For 7 crystals that contain bismuth we calculated the densities of states near the Fermi level with RPBE in VASP, and the table collects the results. One thing to keep in mind is that the structures were relaxed with PBEsol before these calculations were done. Unlike the other columns, the mean atomic mass is fixed by the formula alone.

| crystal | DOS within 0.2 eV of the Fermi level (states/eV per atom) | mean atomic mass (u) |
|---|---|---|
| LiPtRhBi (F-43m) | 0.88 | 128.48 |
| NaPtRhBi (F-43m) | 0.87 | 132.49 |
| CdPtRhBi (F-43m) | 0.89 | 154.84 |
| FeRuBi2O6 (R3) | 0.65 | 67.09 |
| AuBi2Sb2 (Aea2) | 0.43 | 171.69 |
| GaBi (zinc blende) | 0.09 | 139.35 |
| AgPtRhBi (F-43m) | 0.78 | 153.71 |

The density of states near the Fermi level is highest for CdPtRhBi (0.89 states/eV per atom) and lowest for GaBi (0.09 states/eV per atom). In this table there is no clear connection between the mean atomic mass and the density of states near the Fermi level. A quick split helps here: the 4 crystals that contain platinum come to 0.85 states/eV per atom in mean density of states near the Fermi level, the others to 0.39 states/eV per atom.